The volume per atom and formation energy of crystals that contain aluminium from calculation

For 11 crystals that contain aluminium, the volume per atom and formation energy listed in the table are results of calculations carried out with VASP at the optB88-vdW level.

| crystal | structure | volume per atom (Å³) | formation energy (eV/atom) |
|---|---|---|---|
| Al2CuAgTe4 | I-42m | 29.5 | -0.35 |
| Al2Pt | antifluorite | 17.5 | -0.96 |
| Al2CuRh | P3m1 | 14.4 | -0.22 |
| Al2B2PN3 | P-6m2 | 15.4 | 0.86 |
| AlGaIn2As2P2 | Fmm2 | 24.8 | -0.34 |
| AlGaPN | I-4m2 | 13.3 | -0.02 |
| AlBN2 | P-6m2 | 11.4 | -0.64 |
| YScAlN3 | P3m1 | 11.5 | -1.73 |
| HfTa2NbAl2Co6 | P3m1 | 13.4 | -0.38 |
| AlWS4 | Cmmm | 19.2 | -0.77 |
| Al2CuPt | P3m1 | 15.0 | -0.28 |

Knowing the formation energy of a crystal in this set says little about its volume per atom, since the two vary without any evident pattern. Those 3 crystals in the table that contain phosphorus show a mean formation energy of 0.17 eV/atom, the rest one of -0.67 eV/atom. YScAlN3 has the lowest formation energy in the table, -1.73 eV/atom, whereas that of Al2B2PN3, 0.86 eV/atom, is the highest.

Whether all of these crystals can be made is not something calculations of this kind can settle, and some of them exist only on paper.